Here are calculated values for 6 crystals of space group Pmm2 that contain oxygen, covering density, mean nearest-neighbour distance and net spin moment per atom, obtained with r2SCAN using VASP.

```
crystal	density (g/cm³)	mean nearest-neighbour distance (Å)	net moment per atom (μB)
TiWSi2O8	6.170	1.7911	0.015
HfTi2VO8	6.271	1.9278	0.083
Hf2TiVO8	6.468	1.9635	0.083
Cr2TlBiO6	7.870	1.9672	0.400
Hf2TiMoO8	8.341	2.0063	0.167
TaFePb2O6	9.427	2.0226	0.499
```

Sorting the crystals by density gives exactly the same order as sorting them by mean nearest-neighbour distance, without a single exception. Looking at the density, the extremes are TaFePb2O6 at 9.427 g/cm³ and TiWSi2O8 at 6.170 g/cm³.